So we have 10 crystals that contain barium. For each, the table shows the elastic constant C44, longitudinal speed of sound, density of states near the Fermi level and bulk modulus, calculated with r2SCAN. The code was the unnamed code. We cannot tell from these calculations whether each crystal can actually be made. Some exist only on paper.

```
crystal	structure	C44 (GPa)	longitudinal speed of sound (km/s)	DOS within 0.2 eV of the Fermi level (states/eV per atom)	bulk modulus (GPa)
BaLaTi2O6	Fm-3m	104	7.32	0.271	191.5
BaRuO3	cubic perovskite	94	6.49	0.255	172.2
BaPbO3	cubic perovskite	63	5.12	0.201	120.7
Ba2Fe2H2Se2O	I4/mmm	39	4.37	0.236	59.9
Ba2AlOsS6	Fm-3m	39	4.99	0.749	83.4
BaAlSi	P-6m2	38	5.25	0.476	51.4
BaAlGe	P-6m2	36	4.61	0.479	47.7
BaHfZn2	P4/mmm	32	3.52	0.531	56.3
BaAlGa	P-6m2	26	4.24	0.580	40.0
Ba3P	P6_3/mcm	2	2.27	0.923	9.8
```

Which crystal has the highest elastic constant C44? That's BaLaTi2O6, at 104 GPa. The lowest belongs to Ba3P, at 2 GPa. Put the elastic constant C44 next to the bulk modulus. Mostly, when one goes up, so does the other.

But look at BaAlSi and BaHfZn2. BaAlSi has the higher elastic constant C44, 38 GPa against 32 GPa. Yet its bulk modulus is lower: 51.4 GPa against 56.3 GPa. Split the table. The 4 crystals that contain oxygen have a mean elastic constant C44 of 75 GPa. The others have 29 GPa.